Listed in the table are the density of states near the Fermi level and defect formation energy of 12 hydrogen interstitials, computed with PBEsol using the Quantum ESPRESSO 7.5 code.

```
crystal	crystal structure	defect	DOS within 0.4 eV of the Fermi level (states/eV per atom)	defect formation energy (eV)
La5Sb3	P6_3/mcm	H interstitial, cell of 33 atoms	0.90	-1.016
Ti2N	P4_2/mnm	H interstitial, cell of 25 atoms	0.47	-0.667
Y2NiRu3	R-3m	H interstitial, cell of 25 atoms	0.85	0.011
CoNi3	Cu3Au type	H interstitial, cell of 33 atoms	1.31	0.013
IrO2	P4_2/mnm	H interstitial, +0.75% biaxial strain in the (001) plane, cell of 25 atoms	0.44	0.048
PtRh	R-3m	H interstitial, cell of 33 atoms	1.50	0.202
AlRu	CsCl type	H interstitial, cell of 33 atoms	0.68	0.219
TaWMo4P6	Pmm2	H interstitial, cell of 25 atoms	0.40	0.235
ZrNb3C2N2	P3m1	H interstitial, cell of 33 atoms	0.35	0.794
Zr2As3Se	P4mm	H interstitial, cell of 25 atoms	0.25	0.835
TaNbN2	P-6m2	H interstitial, cell of 37 atoms	0.15	1.017
HfTiN2	P2/m	H interstitial, cell of 25 atoms	0.36	1.797
```

- Crystals with a higher defect formation energy tend to have a lower density of states near the Fermi level, although the trend is not strict.
- Look at the H interstitial in PtRh and the H interstitial in Ti2N to see that the rule is not strict: the H interstitial in PtRh has a higher defect formation energy (0.202 eV against -0.667 eV), but a higher density of states near the Fermi level (1.50 states/eV per atom against 0.47 states/eV per atom).
- The 4 crystals that contain nitrogen have a mean density of states near the Fermi level of 0.33 states/eV per atom, while the rest average 0.79 states/eV per atom.
- Of all the crystals in the table, the H interstitial in PtRh has the highest density of states near the Fermi level, at 1.50 states/eV per atom, and the H interstitial in TaNbN2 the lowest density of states near the Fermi level, at 0.15 states/eV per atom.